Let's look at 9 films with (010) faces that contain silver. We use UPET 0.3.1 with PET-OMat-S to calculate their mean nearest-neighbour distance and surface energy, and the table sums them up.

<table>
<tr><th>crystal</th><th>crystal structure</th><th>film</th><th>mean nearest-neighbour distance (Å)</th><th>surface energy (J/m²)</th></tr>
<tr><td>AgMo(010)</td><td>P2_1/m</td><td>6.1 Å</td><td>2.5757</td><td>1.830</td></tr>
<tr><td>Al5Cu4Ag(010)</td><td>Cm</td><td>8.2 Å</td><td>2.5037</td><td>1.114</td></tr>
<tr><td>K2TaAgS4(010)</td><td>Fddd</td><td>13.5 Å</td><td>2.5588</td><td>0.164</td></tr>
<tr><td>Al5Cu3Ag2(010)</td><td>C2/m</td><td>8.3 Å</td><td>2.5302</td><td>1.056</td></tr>
<tr><td>CoCu3Ag(010)</td><td>Imm2</td><td>3.7 Å</td><td>2.5165</td><td>1.484</td></tr>
<tr><td>Al3Ag(010)</td><td>R-3m</td><td>4.3 Å</td><td>2.7743</td><td>0.886</td></tr>
<tr><td>AgMo4(010)</td><td>Fmmm</td><td>8.8 Å</td><td>2.6297</td><td>2.125</td></tr>
<tr><td>AlCuAg(010)</td><td>Imm2</td><td>6.3 Å</td><td>2.5564</td><td>1.228</td></tr>
<tr><td>CoAgSn2(010)</td><td>Pmn2_1</td><td>13.8 Å</td><td>2.6481</td><td>0.516</td></tr>
</table>

We find no clear link between surface energy and mean nearest-neighbour distance across this table. Of all these crystals, Al5Cu4Ag(010) shows the smallest mean nearest-neighbour distance at 2.5037 Å, while Al3Ag(010) reaches 2.7743 Å, the largest mean nearest-neighbour distance here.